## Computed density, formation energy and mean nearest-neighbour distance for crystals that contain niobium

For 10 crystals that contain niobium, the density, formation energy and mean nearest-neighbour distance were computed with PBE using VASP, and the results are given in the table. Unlike the other columns, the mean atomic mass is derived from the formula rather than from the calculations.

| crystal | structure | mean atomic mass (u) | density (g/cm³) | formation energy (eV/atom) | mean nearest-neighbour distance (Å) |
|---|---|---|---|---|---|
| Sc2TaNbO8 | P1 | 41 | 6.04 | -3.07 | 2.00 |
| TaNbV2O8 | Pm | 42 | 6.16 | -2.56 | 1.93 |
| NaNbBi2O6 | P4mm | 63 | 6.92 | -1.74 | 2.17 |
| ZrTiNbN3 | P3m1 | 46 | 6.94 | -1.44 | 2.20 |
| NbVN2 | Pmm2 | 43 | 7.26 | -1.12 | 2.14 |
| ZrHfNb2WN5 | Imm2 | 71 | 10.56 | -1.08 | 2.19 |
| TaNb2WC2 | P3m1 | 96 | 11.61 | -0.47 | 2.17 |
| YNb5VSn6 | Cmm2 | 101 | 7.98 | -0.29 | 2.91 |
| Nb3Ge | Pm-3n | 88 | 8.49 | -0.29 | 2.66 |
| NbAg | CsCl type | 100 | 9.22 | 0.53 | 2.86 |

Crystals with a higher mean atomic mass generally have a larger mean nearest-neighbour distance as well. Compared with ZrTiNbN3, TaNb2WC2 has a higher mean atomic mass (96 u versus 46 u) but a smaller mean nearest-neighbour distance (2.17 Å versus 2.20 Å), contrary to the general pattern.

Whether every one of these crystals can actually be made is not settled by such calculations. Some are known only on paper.